Crystals that contain silver: density, formation energy and volume per atom

This table holds 10 crystals that contain silver. The density, formation energy and volume per atom shown for each were calculated with PBEsol in VASP.

| crystal | structure | density (g/cm³) | formation energy (eV/atom) | volume per atom (Å³) |
|---|---|---|---|---|
| AgMo | R-3m | 10.7 | 0.4831 | 15.8 |
| Ag3Rh | Cmmm | 11.3 | 0.1751 | 15.7 |
| Cu3Ag2Se4 | P-43m | 6.3 | 0.0294 | 21.0 |
| AgAuSe | Fddd | 9.7 | 0.0266 | 21.9 |
| AgPt3 | Cu3Au type | 18.9 | 0.0261 | 15.3 |
| In2Ag3Sn | P4/mmm | 9.2 | 0.0176 | 20.2 |
| Li3La2Ag | R-3m | 4.9 | 0.0044 | 23.0 |
| In8NiAg3 | C2 | 8.7 | −0.0685 | 20.8 |
| Nb4Al6Ag3Si3 | Pmm2 | 6.2 | −0.2639 | 15.8 |
| Li3AgPCl | R3m | 2.8 | −0.6990 | 19.6 |

Crystals with a higher density mostly have a higher formation energy as well. Among the exceptions I count AgPt3 and AgMo. Here the crystal with the higher density, AgPt3 (18.9 g/cm³ against 10.7 g/cm³), has the lower formation energy (0.0261 eV/atom against 0.4831 eV/atom).

In2Ag3Sn and Cu3Ag2Se4 likewise go against the trend. I get 9.2 g/cm³ and 6.3 g/cm³ for the density of In2Ag3Sn and Cu3Ag2Se4, so In2Ag3Sn has the higher density. Its formation energy, however, is lower: 0.0176 eV/atom for In2Ag3Sn and 0.0294 eV/atom for Cu3Ag2Se4. Of all entries, AgPt3 has the highest density, at 18.9 g/cm³, and Li3AgPCl the lowest, at 2.8 g/cm³.